The table below lists band gap and ionisation energy for 10 films that contain cadmium, all calculated at the PBE level with PySCF 2.15.1. Relaxation of the structures had been done with PBEsol before this step.

```json
[
  {"crystal": "CdS(11-20)", "crystal structure": "wurtzite", "film": "10.3 Å", "band gap (eV)": 1.83, "ionisation energy (eV)": 5.98},
  {"crystal": "CdHgS2(11-20)", "crystal structure": "R3m", "film": "4.1 Å", "band gap (eV)": 1.69, "ionisation energy (eV)": 5.74},
  {"crystal": "HgCdSe2(11-20)", "crystal structure": "P3m1", "film": "6.5 Å", "band gap (eV)": 1.54, "ionisation energy (eV)": 5.59},
  {"crystal": "Cd2TeS(11-20)", "crystal structure": "–", "film": "8 Å, Te at the surface", "band gap (eV)": 2.02, "ionisation energy (eV)": 5.57},
  {"crystal": "CdSe(110)", "crystal structure": "zinc blende", "film": "6.4 Å", "band gap (eV)": 1.62, "ionisation energy (eV)": 5.54},
  {"crystal": "CdTe(110)", "crystal structure": "zinc blende", "film": "11.6 Å", "band gap (eV)": 1.42, "ionisation energy (eV)": 5.19},
  {"crystal": "CdHg2Te2S(010)", "crystal structure": "–", "film": "14 Å, S at the surface", "band gap (eV)": 0.28, "ionisation energy (eV)": 5.18},
  {"crystal": "CdHg2Te2Se(010)", "crystal structure": "–", "film": "14 Å, Se at the surface", "band gap (eV)": 0.53, "ionisation energy (eV)": 5.12},
  {"crystal": "CdAs(010)", "crystal structure": "Pbca", "film": "11.7 Å", "band gap (eV)": 0.48, "ionisation energy (eV)": 4.59},
  {"crystal": "Ba2CdAs2(100)", "crystal structure": "Cmc2_1", "film": "6.8 Å", "band gap (eV)": 0.67, "ionisation energy (eV)": 3.36}
]
```

At 5.98 eV, the ionisation energy of CdS(11-20) is the highest in the set, while Ba2CdAs2(100) comes lowest with 3.36 eV. With some exceptions, the crystals whose ionisation energy is higher also show a larger band gap. The trend does not hold for CdHg2Te2S(010) and Ba2CdAs2(100). Although CdHg2Te2S(010) has the higher ionisation energy (5.18 eV against 3.36 eV), its band gap is smaller: 0.28 eV against 0.67 eV. For the rest of the table the mean ionisation energy is 4.90 eV, whereas the 4 crystals that contain sulfur average 5.62 eV.